# Films that contain scandium: ionisation energy, minimum direct gap and surface energy

For 7 films that contain scandium, we calculated the ionisation energy, minimum direct gap and surface energy with PBEsol, using Quantum ESPRESSO 7.5. The results are collected in the table below.

| crystal | crystal structure | film | ionisation energy (eV) | minimum direct gap (eV) | surface energy (J/m²) |
|---|---|---|---|---|---|
| ScInCu2O4(010) | C2/m | 6.5 Å | 4.63 | 0.942 | 0.98 |
| Sc2GaInO6(10-10) | P-3m1 | 5.8 Å | 5.94 | 1.839 | 0.98 |
| Sc4AlN5(110) | I4/mmm | 6.6 Å | 3.61 | 0.439 | 1.25 |
| ScGaN2(100) | Pmn2_1 | 5.0 Å | 4.52 | 1.953 | 1.58 |
| ScAlO3(001) | Pnma | 7.4 Å | 6.54 | 3.735 | 1.82 |
| Sc3Al2N5(100) | C2/m | 8.8 Å | 4.04 | 0.974 | 3.07 |
| ScAlN2(11-20) | R-3m | 4.5 Å | 3.65 | 0.277 | 3.12 |

At the top of the range in ionisation energy sits ScAlO3(001) with 6.54 eV, and at the bottom Sc4AlN5(110) with 3.61 eV. As a rule, the minimum direct gap tends to be larger where the ionisation energy is higher. An example that does not fit is ScInCu2O4(010), whose ionisation energy (4.63 eV) is higher than that of ScGaN2(100) (4.52 eV), although its minimum direct gap (0.942 eV) is smaller than that of ScGaN2(100) (1.953 eV). If we take only the 3 crystals that contain oxygen, the mean ionisation energy is 5.70 eV, compared with 3.96 eV for the remaining ones.